This log entry collects the Fermi velocity and density of 13 crystals that contain nitrogen, calculated at the optB86b-vdW level in VASP. Unlike the other columns, the mean atomic mass was not obtained from the calculations. It follows from the formula.

```
crystal    structure  mean Fermi velocity (×10⁵ m/s)  mean atomic mass (u)  density (g/cm³)
WN         NiAs type                           7.941                    99            16.25
Zr2SN         P4/mmm                           7.875                    57             6.38
TiNbN2        P4/mmm                           7.719                    42             6.92
TiWN2         P4/mmm                           6.158                    65            10.97
NbMoN2         P-3m1                           5.871                    54             8.61
CuSiN2         P-6m2                           5.615                    30             4.58
WMoN2           Pmm2                           5.221                    77            12.57
TiCrN2        P4/mmm                           5.145                    32             5.81
CdSiN2         P-6m2                           3.745                    42             4.80
VMoN2          P-6m2                           3.589                    44             7.83
TaN      zinc blende                           3.560                    97            12.14
NbN         wurtzite                           3.044                    53             6.68
TaN         wurtzite                           2.616                    97            12.46
```

Range of density: from 4.58 g/cm³ for CuSiN2 up to 16.25 g/cm³ for WN. On the whole, density and mean atomic mass rise together. Where the density is higher, the mean atomic mass is mostly higher too. An exception is VMoN2 against Zr2SN. Its density is higher (7.83 g/cm³ against 6.38 g/cm³), yet its mean atomic mass is lower (44 u against 57 u). Density of Zr2SN is below that of VMoN2 in spite of heavier atoms, because each atom of Zr2SN occupies more volume, 14.88 Å³ versus 9.27 Å³.